The values of density, lattice parameter a and band gap below were calculated, not measured. They cover 7 crystals of space group I-42d and were obtained with OFR2 in VASP. Unlike the other columns, the mean atomic mass follows from the formula and was not calculated.

```
crystal	density (g/cm³)	a (Å)	mean atomic mass (u)	band gap (eV)
SiS2	2.359	5.47	30.74	3.1
SiSe2	4.022	5.80	62.01	2.5
AlAgS2	3.968	5.67	49.74	2.1
CdSiP2	3.993	5.67	50.61	1.4
SiTe2	4.756	6.33	94.43	1.0
Lu2GeTe	6.611	6.48	137.54	0.5
Lu2SnTe	6.500	6.58	149.06	0.4
```

The largest lattice parameter a belongs to Lu2SnTe. The smallest belongs to SiS2. Where the lattice parameter a is larger, the mean atomic mass is usually higher too. Each step down the group in SiS2 5.47 Å, SiSe2 5.80 Å, SiTe2 6.33 Å brings a rise in the lattice parameter a. For the 3 crystals that contain tellurium, the mean lattice parameter a is 6.46 Å. For the rest it is 5.65 Å.